Point defects in crystals that contain gallium: calculated defect formation energy and outward shift of the neighbours

The defect formation energy and outward shift of the neighbours of 17 point defects in crystals that contain gallium were obtained from PET-OMat-S calculations performed with UPET and are collected in the table.

```
crystal      crystal structure                                                                 defect  defect formation energy (eV)  mean outward shift of neighbours (Å)
AlGaIn3Sb5                 R3m                             In vacancy (site 1 of 3), cell of 39 atoms                          1.85                                -0.411
Al2Ga2Sb3As                R3m                            Ga vacancy (next to 4 Sb), cell of 31 atoms                          2.04                                -0.238
GaS                          –                                     S vacancy, sheet, cell of 35 atoms                          2.66                                -0.215
AlGa2AsP2                 P3m1                                           As vacancy, cell of 23 atoms                          3.31                                -0.150
Al7GaSb4As4                 Cm                      As-on-Sb antisite (site 2 of 4), cell of 32 atoms                         -0.64                                -0.130
Al4GaP5                     Cm                             Al vacancy (site 3 of 4), cell of 29 atoms                          5.15                                -0.062
ScAl2GaO6                   R3                                    Ga-on-Sc antisite, cell of 40 atoms                          4.13                                -0.062
ScAlGaN3                  Imm2                              N vacancy (site 2 of 3), cell of 29 atoms                          3.05                                 0.011
Zr2Ga                   I4/mcm                                    Ga-on-Zr antisite, cell of 24 atoms                          1.89                                 0.014
Al2GaB3N6                 P31m                                    Ga-on-Al antisite, cell of 36 atoms                          2.11                                 0.045
Sc5GaN6                  P-6m2                             Sc vacancy (site 2 of 3), cell of 35 atoms                          9.37                                 0.095
GaPt                     P2_13                                    Pt-on-Ga antisite, cell of 32 atoms                          2.53                                 0.127
AlGaGeO5                    Pc                             Al vacancy (5-fold site), cell of 31 atoms                         12.35                                 0.129
Ga2In3Sb2P3                R3m                      In-on-Ga antisite (site 1 of 2), cell of 30 atoms                         -0.01                                 0.130
GaIn2N3                   P3m1                      In-on-Ga antisite (site 2 of 2), cell of 36 atoms                          0.63                                 0.156
ScGaO3                     R32                                           Ga vacancy, cell of 39 atoms                          8.51                                 0.227
GaBAsP                     R3m  P vacancy, −1.2% biaxial strain in the (0001) plane, cell of 27 atoms                          1.34                                 0.334
```

The largest outward shift of the neighbours in the table is found for the P vacancy in GaBAsP (0.334 Å), and the smallest for the In vacancy in AlGaIn3Sb5 (-0.411 Å). The outward shift of the neighbours and the defect formation energy appear to be unrelated within this set. Although the Pt-on-Ga antisite in GaPt and the Al vacancy in AlGaGeO5 have almost equal outward shifts of the neighbours (0.127 Å and 0.129 Å), a clear difference in the defect formation energy is found, with 2.53 eV against 12.35 eV. Only neutral defects are treated here, and the pure elements serve as the reservoir for exchanged atoms in the energies.